Below are the lattice parameter a and density for 14 crystals of space group P-42m. All values are my own calculations, done with SevenNet-l3i5+D3(BJ) in SevenNet.

<table>
<tr><th>crystal</th><th>a (Å)</th><th>density (g/cm³)</th></tr>
<tr><td>ScAlB2N4</td><td>4.059</td><td>3.522</td></tr>
<tr><td>ScAl2GaN4</td><td>4.511</td><td>4.015</td></tr>
<tr><td>Y2ScAlN4</td><td>4.967</td><td>4.226</td></tr>
<tr><td>ScAlGa2N4</td><td>4.592</td><td>4.652</td></tr>
<tr><td>Zr3HfS8</td><td>6.219</td><td>4.777</td></tr>
<tr><td>BaCa3Zr4O12</td><td>5.742</td><td>4.900</td></tr>
<tr><td>Sc2GaInN4</td><td>4.834</td><td>4.953</td></tr>
<tr><td>Al2GaInN4</td><td>4.558</td><td>5.163</td></tr>
<tr><td>ZrTiGe2O8</td><td>4.781</td><td>5.468</td></tr>
<tr><td>Y2GaInN4</td><td>5.081</td><td>5.522</td></tr>
<tr><td>Ba3CaZr4O12</td><td>5.892</td><td>5.700</td></tr>
<tr><td>ZrTiNb2O8</td><td>5.023</td><td>5.847</td></tr>
<tr><td>GaInB2N4</td><td>4.053</td><td>5.915</td></tr>
<tr><td>ZrHf2TiO8</td><td>5.054</td><td>7.976</td></tr>
</table>

Of all entries, Zr3HfS8 comes out with the largest lattice parameter a (6.219 Å). The smallest lattice parameter a is that of GaInB2N4, at 4.053 Å. There is no clear tendency linking density and lattice parameter a among these entries. Averaged over the 6 crystals that contain zirconium, the lattice parameter a is 5.452 Å. For the rest it is 4.582 Å.